The values in the table were not taken from experiment but calculated with PET-OMAD-S in UPET: they gave the density and volume per atom of 10 crystals of three elements. We obtained the mean atomic mass from the formula of each crystal, not from the calculations.

| crystal | structure | density (g/cm³) | mean atomic mass (u) | volume per atom (Å³) |
|---|---|---|---|---|
| TiNbCl6 | Fm-3m | 2.71 | 44 | 27.1 |
| Ta4WC5 | C2/m | 14.86 | 97 | 10.8 |
| GaInO2 | R-3m | 7.05 | 54 | 12.7 |
| Zr8CN7 | Fm-3m | 7.33 | 52 | 11.9 |
| Sc4Sb3As | Pm-3m | 5.51 | 78 | 23.4 |
| YScPb | I4/mmm | 7.16 | 114 | 26.4 |
| Hg2TeS | R-3m | 9.90 | 140 | 23.5 |
| MgSiSb2 | Pna2_1 | 4.11 | 74 | 29.9 |
| K2W3O9 | P-3m1 | 7.32 | 55 | 12.5 |
| CaInAs | R3m | 4.77 | 77 | 26.6 |

Crystals with a higher density mostly had a smaller volume per atom, though the tendency was not strict. For YScPb compared with Sc4Sb3As, the tendency was reversed. The density was 7.16 g/cm³ against 5.51 g/cm³, while the volume per atom was 26.4 Å³ against 23.4 Å³, so YScPb had the higher density and still the larger volume per atom. For YScPb the volume per atom was larger than for Sc4Sb3As, but the density was still higher. The mean atomic mass explained this: 114 u for YScPb, 78 u for Sc4Sb3As. With density equal to mean atomic mass over volume per atom, the heavier atoms gave YScPb the higher value. Although their densities were close (7.05 g/cm³ for GaInO2, 7.16 g/cm³ for YScPb), the volumes per atom differed clearly: 12.7 Å³ against 26.4 Å³.